**Crystals of space group P4mm: calculated lattice parameter a and density of states near the Fermi level**

Gathered in the table are 7 crystals of space group P4mm, together with their lattice parameter a and density of states near the Fermi level as calculated with VASP 6.6.1 using PW91. It should be kept in mind that such calculations cannot establish whether every one of these crystals can actually be made, and some are known only on paper.

| crystal | a (Å) | DOS within 0.2 eV of the Fermi level (states/eV per atom) |
|---|---|---|
| Hf2CdAg | 3.1952 | 0.39 |
| Al3Ni2Cu | 3.0575 | 0.36 |
| Na2Re2AsP | 3.9791 | 0.51 |
| NaTiO3 | 3.6206 | 0.62 |
| Zn4SnTe4Se | 3.9528 | 0.34 |
| KTiO3 | 3.6840 | 0.54 |
| SrHfCu2Sb4 | 4.3072 | 0.38 |

No consistent connection between the density of states near the Fermi level and the lattice parameter a emerges from these data. The density of states near the Fermi level spans the range from 0.34 states/eV per atom for Zn4SnTe4Se to 0.62 states/eV per atom for NaTiO3.